# Computed volume per atom, density and formation energy of selected crystals that contain silver

Table contents: volume per atom, density and formation energy of 9 crystals that contain silver, from PET-OMat-S calculations performed with UPET.

```
crystal              volume per atom (Å³)  density (g/cm³)  formation energy (eV/atom)
Mg2AgSn2 (I4_1/amd)                24.233            5.398                     -0.1067
Ni2AgSi (Heusler)                  12.592            8.352                     -0.0674
Al3Cu2Ag (C2)                      14.672            5.959                     -0.0687
InAgS2 (I-42d)                     25.225            4.720                     -0.4472
Al2AgS4 (I4/mmm)                   21.738            3.165                     -0.0413
Li3GdAg4 (Im-3m)                   19.594            6.457                     -0.1424
Nb2Ni3Ag (R-3m)                    14.245            9.126                      0.0966
AgAsSe2 (P4/mmm)                   21.436            6.599                      0.0054
InAg2Au (P3m1)                     19.617           11.163                     -0.0048
```

Among the listed crystals, density is highest for InAg2Au (11.163 g/cm³) and lowest for Al2AgS4 (3.165 g/cm³). In most cases the density is lower where the volume per atom is larger.

Compared with Al3Cu2Ag, AgAsSe2 has a larger volume per atom (21.436 Å³ against 14.672 Å³), while its density is higher (6.599 g/cm³ against 5.959 g/cm³). Density is the mean atomic mass divided by the volume per atom. For AgAsSe2 the mean atomic mass is 85.18 u, against 52.65 u for Al3Cu2Ag, which makes AgAsSe2 denser despite its larger volume per atom. Li3GdAg4 and InAg2Au have nearly equal volume per atom (19.594 Å³ and 19.617 Å³) but clearly different density (6.457 g/cm³ and 11.163 g/cm³).